## Calculated work function and density of states near the Fermi level of films with (10-10) faces

The table below lists the work function and density of states near the Fermi level of 9 films with (10-10) faces. All values were calculated with WC in SIESTA 5.4.2. Before these calculations, all structures were relaxed with PBE.

```json
[
  {"crystal": "Zr2HfN3(10-10)", "crystal structure": "P-3m1", "film": "8.4 Å", "work function (eV)": 3.28, "DOS within 0.2 eV of the Fermi level (states/eV per atom)": 0.491},
  {"crystal": "Ni2Ge3(10-10)", "crystal structure": "P-3m1", "film": "10.5 Å", "work function (eV)": 4.48, "DOS within 0.2 eV of the Fermi level (states/eV per atom)": 0.525},
  {"crystal": "YAlNi(10-10)", "crystal structure": "P-62m", "film": "6.0 Å", "work function (eV)": 2.44, "DOS within 0.2 eV of the Fermi level (states/eV per atom)": 0.851},
  {"crystal": "VWN2(10-10)", "crystal structure": "P-3m1", "film": "9.7 Å", "work function (eV)": 4.34, "DOS within 0.2 eV of the Fermi level (states/eV per atom)": 0.489},
  {"crystal": "Mg2Zn(10-10)", "crystal structure": "P-62m", "film": "13.9 Å", "work function (eV)": 3.00, "DOS within 0.2 eV of the Fermi level (states/eV per atom)": 0.379},
  {"crystal": "Na2AgSn(10-10)", "crystal structure": "P6_3/mmc", "film": "12.6 Å", "work function (eV)": 2.63, "DOS within 0.2 eV of the Fermi level (states/eV per atom)": 0.528},
  {"crystal": "ZrHf2C3(10-10)", "crystal structure": "P-3m1", "film": "8.6 Å", "work function (eV)": 3.58, "DOS within 0.2 eV of the Fermi level (states/eV per atom)": 0.637},
  {"crystal": "PtSb(10-10)", "crystal structure": "NiAs type", "film": "7.3 Å", "work function (eV)": 4.59, "DOS within 0.2 eV of the Fermi level (states/eV per atom)": 0.743},
  {"crystal": "MnNiTe2(10-10)", "crystal structure": "P-3m1", "film": "10.5 Å", "work function (eV)": 4.68, "DOS within 0.2 eV of the Fermi level (states/eV per atom)": 0.555}
]
```

The density of states near the Fermi level ranges from 0.379 states/eV per atom for Mg2Zn(10-10) to 0.851 states/eV per atom for YAlNi(10-10). Knowing the work function of a crystal in this table says little about its density of states near the Fermi level.